Here we report calculated volume per atom and maximum atomic spin moment for 15 crystals that contain iron. All values come from AM05 calculations run in VASP.

| crystal | volume per atom (Å³) | max. spin moment of an atom (μB) |
|---|---|---|
| ScFeBi2O6 (R3) | 13.1 | 3.9 |
| MnFe2NiPt2 (P4/mmm) | 12.8 | 3.5 |
| FePt3 (P4/mmm) | 14.2 | 3.2 |
| FeNi3 (Cu3Au type) | 10.6 | 2.8 |
| FePt (P4/mmm) | 13.2 | 2.8 |
| FeCo3Ni3Pt (P4mm) | 11.1 | 2.7 |
| Fe3Co2Ni (P4/mmm) | 10.9 | 2.7 |
| GaFe3 (Fm-3m) | 11.3 | 2.4 |
| FeRu (P4/nmm) | 12.0 | 2.3 |
| K2FeAuH6 (P4/mmm) | 12.0 | 1.9 |
| K2FeAgH6 (P4/mmm) | 11.8 | 1.9 |
| MnAl2FeSn2 (P-4m2) | 16.5 | 1.7 |
| FeRu (R-3m) | 11.9 | 1.5 |
| FeCo2Sn3 (Cmmm) | 16.5 | 1.4 |
| AlFe3C (Pm-3m) | 10.1 | 0.6 |

Comparing the maximum atomic spin moment with the volume per atom, no clear trend emerges across these crystals.